For 9 films that contain antimony I ran PBE+D3(BJ) calculations in CP2K 2026.2. The table shows the resulting minimum direct gap and ionisation energy. The crystal structures come from a prior PBE relaxation.

| crystal | crystal structure | film | minimum direct gap (eV) | ionisation energy (eV) |
|---|---|---|---|---|
| BaCdSbF(100) | P4/nmm | 7.0 Å | 0.483 | 3.20 |
| AlSb(11-20) | wurtzite | 6.6 Å | 0.903 | 5.00 |
| GaInSb2(11-20) | R3m | 9.1 Å | 0.782 | 4.59 |
| Ga2InSb3(010) | Imm2 | 13.5 Å | 0.480 | 4.47 |
| NaSbO3(10-11) | R-3 | 9.0 Å | 1.752 | 6.25 |
| GaIn4Sb5(11-20) | R3m | 4.6 Å | 1.321 | 4.82 |
| In2BSb2P(11-20) | P3m1 | 4.2 Å | 1.293 | 5.01 |
| Ga2SbAs(11-20) | R3m | 8.5 Å | 0.850 | 4.71 |
| Ga3SbAs2(11-20) | P3m1 | 4.2 Å | 1.573 | 4.98 |

Crystals with a higher ionisation energy mostly have a larger minimum direct gap as well, though not in every case. I'd point to AlSb(11-20) and GaIn4Sb5(11-20) as one exception. The ionisation energy is 5.00 eV for AlSb(11-20) and 4.82 eV for GaIn4Sb5(11-20), while the minimum direct gap is 0.903 eV for AlSb(11-20) and 1.321 eV for GaIn4Sb5(11-20), so the minimum direct gap of AlSb(11-20) is smaller despite its higher ionisation energy. A further case is In2BSb2P(11-20) against Ga3SbAs2(11-20). Although In2BSb2P(11-20) has the higher ionisation energy (5.01 eV vs. 4.98 eV), the minimum direct gap of In2BSb2P(11-20) is smaller than that of Ga3SbAs2(11-20), 1.293 eV vs. 1.573 eV.